**Table of band gap and effective electron mass for crystals that contain strontium**

Here we compare 17 crystals that contain strontium. We calculate their band gap and effective electron mass with r2SCAN, using the unnamed plane-wave code.

```
crystal,band gap (eV),electron mass (mₑ)
Sr2HfSnO6 (I4/m),5.0,0.390
Sr2CaHf3O9 (P4/mmm),4.3,0.497
SrHfO3 (P6_3/mmc),4.3,0.586
SrCaHf2O6 (Cmmm),4.3,0.530
Ba4SrZr5O15 (Cmmm),3.8,0.519
SrGa2Ge2O8 (P-3),3.7,0.403
SrCaH4 (Pmn2_1),3.5,0.907
BaSr5O6 (P-62m),3.3,0.735
Sr2HfPbO6 (I4/m),2.9,0.412
Sr6SnO8 (Fm-3m),2.9,0.396
SrTi2PbO6 (Imm2),2.6,0.776
Sr3VO4 (Pm-3m),2.3,1.599
Sr2NiTeO6 (C2/m),1.5,1.337
SrCaGe2O6 (Pmma),1.3,0.206
Sr3Si2As4 (C2/c),1.2,0.417
Sr3GeSe (P3m1),0.8,0.211
Sr2ZnBiP (P2_1/m),0.6,0.527
```

Here the effective electron mass gives no clear guide to the band gap. The mean effective electron mass comes to 0.273 mₑ for the 3 crystals that contain germanium, against 0.688 mₑ for the rest.